The table below lists the volume per atom, density of states near the Fermi level and band gap of 11 crystals that contain iodine, all calculated with PBEsol in VASP.

```
crystal    structure  volume per atom (Å³)  DOS within 0.2 eV of the Fermi level (states/eV per atom)  band gap (eV)
Cs2InAuI6     P4/mmm                39.862                                                      0.127           0.00
Zn2PI           R-3m                20.298                                                      0.247           0.00
Cu3Sn2IN         R3m                19.085                                                      0.366           0.00
Pt2IN          P-4m2                18.287                                                      0.441           0.00
LaI        NiAs type                31.253                                                      0.538           0.00
TlCuI3      P6_3/mmc                31.402                                                      0.614           0.00
Co2PI           R-3m                15.040                                                      0.724           0.00
FeBiI         Pmn2_1                23.696                                                      0.727           0.00
Rb2WI3Cl3        R3m                34.062                                                      1.139           0.00
Cs2WI3Br3        R3m                36.662                                                      1.143           0.00
Ce2AsICl2       P4mm                24.823                                                      2.796           0.00
```

If the crystals are sorted by density of states near the Fermi level, their volume per atom shows no clear pattern. Of the crystals listed, Cs2InAuI6 has the largest volume per atom, 39.862 Å³, and Co2PI the smallest, 15.040 Å³.